## Density and volume per atom of crystals that contain tantalum

Below are the density and volume per atom of 14 crystals that contain tantalum. The values are results of PBE calculations carried out with the unnamed code. The mean atomic mass depends only on the formula and is therefore not a calculated result.

| crystal | structure | density (g/cm³) | mean atomic mass (u) | volume per atom (Å³) |
|---|---|---|---|---|
| Ti4Ta | I4/mmm | 7.0 | 74.5 | 17.6 |
| TaTlH4 | P4/mmm | 9.3 | 64.9 | 11.5 |
| CsTaB | Immm | 4.7 | 108.2 | 38.6 |
| ScTa2 | P6/mmm | 11.3 | 135.6 | 19.9 |
| BaTa3 | P6_3/mmc | 10.4 | 170.0 | 27.1 |
| Ta2Mo | antifluorite | 12.4 | 152.6 | 20.5 |
| Ta3Mo | P-4m2 | 15.1 | 159.7 | 17.6 |
| Ta2SiO3 | P-62m | 10.3 | 73.0 | 11.8 |
| Ta2Ru | P-62m | 11.4 | 154.3 | 22.4 |
| Ta2Cu | cubic Laves | 12.9 | 141.8 | 18.2 |
| TaBeBi3 | cubic perovskite | 10.8 | 163.4 | 25.2 |
| NaTaO | P-3m1 | 8.1 | 73.3 | 15.0 |
| LiTa4O | P4/mmm | 9.8 | 124.5 | 21.1 |
| TaSi3 | I4/mmm | 7.5 | 66.3 | 14.7 |

For most crystals in the table, a higher density corresponds to a higher mean atomic mass. This does not hold for Ta2Cu and BaTa3: Ta2Cu has the higher density of the two, 12.9 g/cm³ compared with 10.4 g/cm³, while its mean atomic mass of 141.8 u is lower than the 170.0 u of BaTa3.

Although the atoms of BaTa3 are heavier on average, BaTa3 is less dense than Ta2Cu. This is because its volume per atom, 27.1 Å³, is larger than that of Ta2Cu, 18.2 Å³, by a greater factor. Although BaTa3 and Ta2SiO3 are close in density, at 10.4 g/cm³ and 10.3 g/cm³, their mean atomic mass values of 170.0 u and 73.0 u are clearly different.